## Calculated effective electron mass and effective hole mass of crystals of space group R3m

For 8 crystals of space group R3m, the table gives the effective electron mass and effective hole mass as calculated with LDA. The calculations were run in SIESTA. The crystal structures used here were relaxed beforehand with r2SCAN. The mean atomic mass in the table is not a result of the calculations. It follows directly from the chemical formula.

| crystal | mean atomic mass (u) | electron mass (mₑ) | hole mass (mₑ) |
|---|---|---|---|
| Ga5As4P | 67.9 | 0.034 | 0.081 |
| AlGa6As5P2 | 63.0 | 0.058 | 0.131 |
| Al3Ga2As5 | 59.5 | 0.069 | 0.151 |
| Al4CdAs4Te | 64.8 | 0.089 | 0.306 |
| Al4CdAs4Se | 59.9 | 0.098 | 0.246 |
| AlGaIn2P4 | 56.3 | 0.108 | 0.202 |
| Al4CdAs4S | 55.2 | 0.120 | 0.263 |
| Si6SnC7 | 26.5 | 0.399 | 0.597 |

The effective electron mass ranges from 0.034 mₑ for Ga5As4P to 0.399 mₑ for Si6SnC7. As a general tendency, the mean atomic mass and the effective electron mass move in opposite directions: crystals whose mean atomic mass is higher usually have a smaller effective electron mass. This does not hold for Al4CdAs4Te and AlGa6As5P2. Although Al4CdAs4Te has the higher mean atomic mass of the two (64.8 u against 63.0 u), its effective electron mass is larger, at 0.089 mₑ against 0.058 mₑ.